Computed density of states near the Fermi level and net spin moment per atom for films with (110) faces that contain palladium

The table lists the density of states near the Fermi level and net spin moment per atom of 19 films with (110) faces that contain palladium. All values were calculated with r2SCAN in the unnamed plane-wave code. Before the calculations, each structure was relaxed with PBEsol.

| crystal | crystal structure | film | DOS within 0.2 eV of the Fermi level (states/eV per atom) | net moment per atom (μB) |
|---|---|---|---|---|
| Mn2NiPd(110) | – | 8 Å, Mn at the surface | 0.5 | 2.28 |
| MnCrNiPd(110) | – | 8 Å, Cr at the surface | 0.7 | 2.23 |
| MnCoNiPd(110) | – | 8 Å, Co at the surface | 0.6 | 1.73 |
| Mn2CrFePd2Si2(110) | – | 8 Å, Cr at the surface | 0.5 | 1.69 |
| MnFePdSi(110) | F-43m | 4.1 Å | 0.6 | 1.54 |
| Mn2FeCoPd2Si2(110) | – | 8 Å, Co at the surface | 0.4 | 1.35 |
| Mn2FeCuPd2Si2(110) | – | 8 Å, Cu at the surface | 0.4 | 1.22 |
| CoPd(110) | Pmmm | 4.2 Å | 0.8 | 1.17 |
| Ni5Pd3Ru2(110) | – | 9 Å, Ru at the surface | 1.0 | 0.98 |
| CoNiPd2(110) | Pmm2 | 6.4 Å | 0.9 | 0.93 |
| Ni6PdPt(110) | – | 8 Å, Pt at the surface | 1.0 | 0.72 |
| Ni3Pd(110) | Pmmm | 8.3 Å | 1.1 | 0.69 |
| Ni5Pd3Pt2(110) | – | 9 Å, Pt at the surface | 1.1 | 0.67 |
| NiPd(110) | P4/mmm | 5.7 Å | 1.2 | 0.65 |
| Ni6AuPd(110) | – | 8 Å, Au at the surface | 1.0 | 0.63 |
| InNi6Pd(110) | – | 8 Å, In at the surface | 0.9 | 0.51 |
| Ni5Cu2Pd3(110) | – | 9 Å, Cu at the surface | 1.1 | 0.51 |
| NiAuPd2(110) | – | 8 Å, Au at the surface | 0.9 | 0.38 |
| NiCuPd2(110) | – | 8 Å, Cu at the surface | 1.0 | 0.36 |

Where the net spin moment per atom is larger, the density of states near the Fermi level is usually lower. The tendency does not hold for Ni3Pd(110) and NiAuPd2(110). With 0.69 μB, Ni3Pd(110) has a larger net spin moment per atom than NiAuPd2(110) (0.38 μB), while its density of states near the Fermi level, 1.1 states/eV per atom, is higher than that of NiAuPd2(110) (0.9 states/eV per atom). The range of net spin moment per atom runs from 0.36 μB for NiCuPd2(110) up to 2.28 μB for Mn2NiPd(110).